### Density and lattice parameter a of crystals with the zinc-blende structure

Using GPAW at the PBEsol level, we obtained the density and lattice parameter a of 8 crystals with the zinc-blende structure, as listed below. From the formula alone, the mean atomic mass is fixed, so it is not a computed result.

| crystal | mean atomic mass (u) | density (g/cm³) | a (Å) |
|---|---|---|---|
| PtSe | 137 | 10.262 | 5.6188 |
| AuS | 115 | 8.695 | 5.5930 |
| TiSi | 38 | 2.696 | 5.7201 |
| HgO | 108 | 10.148 | 5.2142 |
| AuBr | 138 | 7.983 | 6.1302 |
| RuGe | 87 | 7.259 | 5.4167 |
| WC | 98 | 12.874 | 4.6578 |
| GeSe | 76 | 4.173 | 6.2257 |

Among the crystals listed, the largest lattice parameter a is found for GeSe, at 6.2257 Å, while WC has the smallest, at 4.6578 Å. There is a clear tendency for the lattice parameter a to be smaller in crystals whose density is higher. One departure from this trend involves PtSe and RuGe: although the density of PtSe is higher (10.262 g/cm³ versus 7.259 g/cm³), its lattice parameter a, 5.6188 Å, is larger than that of RuGe, 5.4167 Å.